## Films that contain zirconium: surface energy and mean nearest-neighbour distance

The table lists the surface energy and mean nearest-neighbour distance of 8 films that contain zirconium. All values were calculated with PET-OMAD-S in UPET.

```
crystal         crystal structure    film  surface energy (J/m²)  mean nearest-neighbour distance (Å)
ZrNb3C4(11-20)               R-3m   4.8 Å                  3.467                                2.165
Zr5CN4(100)                  C2/m   4.7 Å                  2.950                                2.090
Zr2VN3(10-10)               P-3m1  10.9 Å                  2.469                                2.072
Zr2TaGe2(100)              P4/mbm   3.5 Å                  2.405                                2.711
ZrTiSi4(010)                 Amm2   3.6 Å                  2.108                                2.441
ZrSn2(010)                   Fddd   9.7 Å                  1.250                                2.929
Zr3HfO8(010)                 Immm  10.4 Å                  1.183                                2.016
Zr3C2(0001)                  R-3c  10.7 Å                  0.644                                2.251
```

No clear tendency links the mean nearest-neighbour distance to the surface energy here.